### The maximum atomic spin moment, density of states near the Fermi level and degree of spin polarisation near the Fermi level of crystals of four elements as calculated

I used PySCF with PBEsol to calculate the maximum atomic spin moment, density of states near the Fermi level and degree of spin polarisation near the Fermi level of 6 crystals of four elements. The table collects the results. I did not calculate the mean atomic mass. It follows directly from the formula of each crystal.

```
crystal     structure  max. spin moment of an atom (μB)  DOS within 0.2 eV of the Fermi level (states/eV per atom)  degree of spin polarisation (%)  mean atomic mass (u)
EuZn2BiP         P3m1                             7.006                                                        0.2                               38                 104.5
Al5Ag2IrRu       Pmm2                             0.741                                                        0.7                               23                  71.5
LiLaVAs2         Pmmm                             2.374                                                        0.6                               23                  69.3
CrCoBi2O6        P4mm                             2.707                                                        0.3                               80                  62.5
Al5Cu2IrRu       Pmm2                             0.624                                                        0.7                               21                  61.7
HfFe2PbO6         R32                             2.878                                                        0.5                               46                  59.3
```

The degree of spin polarisation near the Fermi level of CrCoBi2O6, 80 %, is the highest in the table, and that of Al5Cu2IrRu, 21 %, is the lowest. As a rule, the density of states near the Fermi level falls as the degree of spin polarisation near the Fermi level rises in this table, though not in every case. One deviation concerns CrCoBi2O6 and EuZn2BiP: with 80 % against 38 %, CrCoBi2O6 has the higher degree of spin polarisation near the Fermi level, yet its density of states near the Fermi level, 0.3 states/eV per atom, is higher than the 0.2 states/eV per atom of EuZn2BiP.